## The formation energy, band gap and Debye temperature of crystals that contain antimony

This table gathers formation energy, band gap and Debye temperature for 11 crystals that contain antimony. All of them came from AM05 calculations run in SIESTA.

| crystal | structure | formation energy (eV/atom) | band gap (eV) | elastic Debye temperature (K) |
|---|---|---|---|---|
| LiLaCdSb2 | Pmmm | -0.5986 | 0.000 | 230 |
| GaCu6Sb | Pmm2 | -0.0060 | 0.000 | 334 |
| Ga2InSb3 | Imm2 | -0.1261 | 0.000 | 236 |
| YSb | rock salt | -1.2063 | 0.000 | 272 |
| InCu2Sb | P-6m2 | 0.0681 | 0.000 | 246 |
| SnSb | rock salt | -0.0133 | 0.000 | 223 |
| Ta2SbPS2 | Cm | -0.6507 | 0.000 | 273 |
| AlSb | wurtzite | -0.0977 | 1.059 | 284 |
| TaAg2SbO6 | R-3 | -1.3987 | 1.345 | 419 |
| K2TaSbO6 | Fm-3m | -2.0772 | 1.908 | 625 |
| Li2TaSbO6 | R-3 | -2.1100 | 2.672 | 586 |

Broadly, the crystals with the higher Debye temperatures were also those with the larger band gaps. A counterexample came from GaCu6Sb and AlSb: with 334 K the Debye temperature of GaCu6Sb was higher than the 284 K of AlSb, but its band gap of 0.000 eV was smaller than 1.059 eV. The mean Debye temperature was 543 K for the 3 crystals that contain oxygen and 262 K for the remainder. Among these crystals, K2TaSbO6 had the highest Debye temperature, at 625 K, and SnSb the lowest, at 223 K. Band gaps calculated with AM05 are usually smaller than measured ones.